Calculations with revPBE in FLEUR gave the band gaps of 9 crystals that contain nitrogen. The table below shows the results. The crystal structures had been relaxed with PBE before these calculations. The column for mean atomic mass is taken from the formula of each crystal. It is not a calculated result.

\begin{tabular}{lrr}
\hline
crystal & mean atomic mass (u) & band gap (eV) \\
\hline
Hf2CN (R-3m) & 95.75 & 0.00 \\
Zr2CN (R-3m) & 52.12 & 0.00 \\
ScGa2InN4 (Pm) & 44.41 & 1.50 \\
Y2ScAlN4 (P2/m) & 38.22 & 0.35 \\
Al3In2N5 (R-3m) & 38.06 & 2.12 \\
ScGaN2 (P4/mmm) & 35.67 & 0.00 \\
YScAlN3 (C2/c) & 33.81 & 0.64 \\
Ti2CN (R-3m) & 30.44 & 0.00 \\
Sc3AlN4 (R-3m) & 27.23 & 0.30 \\
\hline
\end{tabular}

The mean band gap is 0.00 eV for the 3 crystals that contain carbon. It is 0.82 eV for the rest. No clear link between the band gap and the mean atomic mass appears in these data.